Calculated minimum direct gaps of crystals of three elements

None of the numbers below were measured. The minimum direct gaps of these 8 crystals of three elements were calculated with SCAN in VASP 6.6.1. These calculations start from structures that had already been relaxed with another method, PBE+D3(BJ). The average atomic mass comes from the chemical formula rather than from the calculations.

```
crystal          mean atomic mass (u)  minimum direct gap (eV)
Sn2SeS3 (Pm)                     68.8                      1.3
Ga2SeS (P3m1)                    62.6                      1.5
NiPS3 (C2/m)                     37.2                      1.8
Cu2WS4 (P-42m)                   62.7                      1.8
HgPbI4 (P3m1)                   152.6                      1.7
VOF3 (P4_1)                      24.8                      3.4
Mo4Se3S5 (P3m1)                  65.1                      1.3
HfSeS (P-3m1)                    96.5                      1.2
```

Of all the crystals here, VOF3 has the largest minimum direct gap (3.4 eV) and HfSeS the smallest (1.2 eV). Look down the table and a trend appears: crystals whose mean atomic mass is higher usually have a minimum direct gap that is smaller. Not every crystal fits. HgPbI4 has a mean atomic mass of 152.6 u and Mo4Se3S5 one of 65.1 u, so the mean atomic mass of HgPbI4 is higher. Yet the minimum direct gap of HgPbI4 is larger: 1.7 eV against 1.3 eV. Split the table in two. The 4 crystals that contain selenium average 1.3 eV in minimum direct gap, the others 2.2 eV.